The maximum shift of a host atom, maximum gap near the Fermi level and defect formation energy of the 12 point defects in crystals that contain barium in the following table are calculated values, obtained with r2SCAN as implemented in VASP 6.6.1.

\begin{tabular}{lrrrrr}
\hline
crystal & crystal structure & defect & max. shift of a host atom (Å) & max. gap near the Fermi level (eV) & defect formation energy (eV) \\
\hline
Ba3ZrTi2O9 & Amm2 & Ba vacancy (site 1 of 2), cell of 29 atoms & 0.11 & 2.9 & 9.7 \\
Ba2TiSnO6 & Fm-3m & O vacancy, cell of 39 atoms & 0.31 & 1.9 & 4.5 \\
Ba2ZrSnO6 & P4/mmm & O vacancy (next to 1 Sn and 1 Zr), cell of 29 atoms & 0.30 & 2.0 & 4.8 \\
BaNaZrNbO6 & F-43m & O interstitial, cell of 31 atoms & 0.69 & 1.3 & 2.7 \\
BaTiSi3O9 & P-6c2 & Li interstitial, cell of 29 atoms & 0.29 & 3.7 & -0.3 \\
BaTiO3 & Amm2 & Ti-on-Ba antisite, cell of 30 atoms & 0.28 & 2.5 & 3.3 \\
BaPbO3 & Imma & H interstitial, cell of 31 atoms & 0.57 & 0.2 & -0.8 \\
Ba2CdWO6 & Fm-3m & Ba vacancy, cell of 29 atoms & 0.13 & 3.3 & 9.7 \\
Ba2ZnWO6 & Fm-3m & Zn-on-W antisite, cell of 40 atoms & 0.14 & 3.1 & 11.1 \\
BaSr3F8 & Pm-3m & Ba interstitial, cell of 25 atoms & 0.32 & 6.5 & 4.7 \\
BaSr7Ti8O24 & Pm-3m & Sr vacancy (site 3 of 3), cell of 39 atoms & 0.08 & 2.4 & 9.6 \\
Ba2Li2CS & P-6m2 & S vacancy, cell of 23 atoms & 0.12 & 0.4 & 5.2 \\
\hline
\end{tabular}

Among the entries, the Zn-on-W antisite in Ba2ZnWO6 has the highest defect formation energy at 11.1 eV, while the H interstitial in BaPbO3 has the lowest, at -0.8 eV. The maximum shift of a host atom and the defect formation energy tend to move in opposite directions: where the maximum shift of a host atom is larger, the defect formation energy is mostly lower. The tendency does not hold for every pair. The Zn-on-W antisite in Ba2ZnWO6 has the larger maximum shift of a host atom (0.14 Å against 0.08 Å for the Sr vacancy in BaSr7Ti8O24), yet its defect formation energy of 11.1 eV is higher than that of the Sr vacancy in BaSr7Ti8O24, at 9.6 eV. Each defect is taken as neutral, and its energy is referred to the pure elements as the source and sink of atoms.